Calculated values of density, volume per atom and Fermi velocity for 7 crystals of space group C2/m follow. Method: PBE. Program: SIESTA.

```
crystal  density (g/cm³)  volume per atom (Å³)  mean Fermi velocity (×10⁵ m/s)
GaAuS2             7.368                18.639                           5.183
Te                 6.400                33.107                           6.578
CoPd2Rh           10.995                14.147                           2.942
FePd3             10.568                14.736                           3.287
Se                 5.545                23.648                           5.709
Na                 1.036                36.838                          10.564
CoRhIr2           16.628                13.638                           3.810
```

In most cases, the density is lower where the volume per atom is larger. Te has a larger volume per atom than Se (33.107 Å³ against 23.648 Å³). Its density is nevertheless higher: 6.400 g/cm³ against 5.545 g/cm³. Te takes more room per atom than Se and is still denser. Its atoms average 127.60 u, those of Se 78.97 u, and this settles it. Na has the largest volume per atom in the table (36.838 Å³), and CoRhIr2 has the smallest volume per atom (13.638 Å³).